The table lists lattice parameter a and band gap for 6 crystals of space group I4mm that contain oxygen, all computed with rSCAN in VASP 6.6.1.

\begin{tabular}{lrr}
\hline
crystal & a (Å) & band gap (eV) \\
\hline
BaSr2CaSb2O & 4.9816 & 1.210 \\
TiSnPb2O6 & 5.6513 & 2.903 \\
BaSr3Sb2O & 5.0258 & 1.091 \\
BaCa3Sb2O & 4.7858 & 1.074 \\
ZrTiGe2O6 & 5.4076 & 1.833 \\
ZrTiPb2O6 & 5.6656 & 2.535 \\
\hline
\end{tabular}

The band gap and the lattice parameter a tend to move together: larger band gap, larger lattice parameter a. Compare BaSr2CaSb2O and BaSr3Sb2O: the band gap of BaSr2CaSb2O is larger (1.210 eV against 1.091 eV), while its lattice parameter a is smaller (4.9816 Å against 5.0258 Å).